The table lists the effective hole mass and volume per atom of 10 crystals of 5 elements. The values were calculated with PBEsol in VASP.

\begin{tabular}{lrr}
\hline
crystal & hole mass (mₑ) & volume per atom (Å³) \\
\hline
CsRbSn2Pb2O7 (P3) & 3.686 & 22.063 \\
ZrSi4Ge2SnO16 (Cm) & 1.505 & 9.352 \\
MgZrHfPbO6 (I-4) & 0.896 & 12.698 \\
YSc3Ga3In2N9 (P31m) & 0.847 & 11.237 \\
SrTaPbBiO6 (Amm2) & 0.649 & 16.562 \\
Cs2CdPbBr3Cl3 (R3m) & 0.562 & 34.002 \\
MgZnGaAgS4 (I-4) & 0.555 & 20.858 \\
MgZn2CdSe3S (Cm) & 0.310 & 23.879 \\
Al3GaSb2AsP (Pm) & 0.223 & 25.094 \\
CsSnIBrCl (Pmm2) & 0.156 & 40.142 \\
\hline
\end{tabular}

CsSnIBrCl has the largest volume per atom in the table (40.142 Å³). The smallest belongs to ZrSi4Ge2SnO16 (9.352 Å³). Most crystals with a larger effective hole mass show a smaller volume per atom.

Compare CsRbSn2Pb2O7 and YSc3Ga3In2N9. The effective hole mass is 3.686 mₑ for CsRbSn2Pb2O7 and 0.847 mₑ for YSc3Ga3In2N9. The volume per atom is 22.063 Å³ for CsRbSn2Pb2O7 and 11.237 Å³ for YSc3Ga3In2N9. So CsRbSn2Pb2O7 has the larger effective hole mass but the larger volume per atom. The comparison of Cs2CdPbBr3Cl3 with MgZn2CdSe3S also runs against the tendency. The effective hole mass of Cs2CdPbBr3Cl3 is 0.562 mₑ, and that of MgZn2CdSe3S is 0.310 mₑ. The volume per atom of Cs2CdPbBr3Cl3, however, is larger, at 34.002 Å³ compared with 23.879 Å³. Cs2CdPbBr3Cl3 and MgZnGaAgS4 show how the volume per atom can differ at a similar effective hole mass. The effective hole mass is 0.562 mₑ and 0.555 mₑ. The volume per atom is 34.002 Å³ and 20.858 Å³.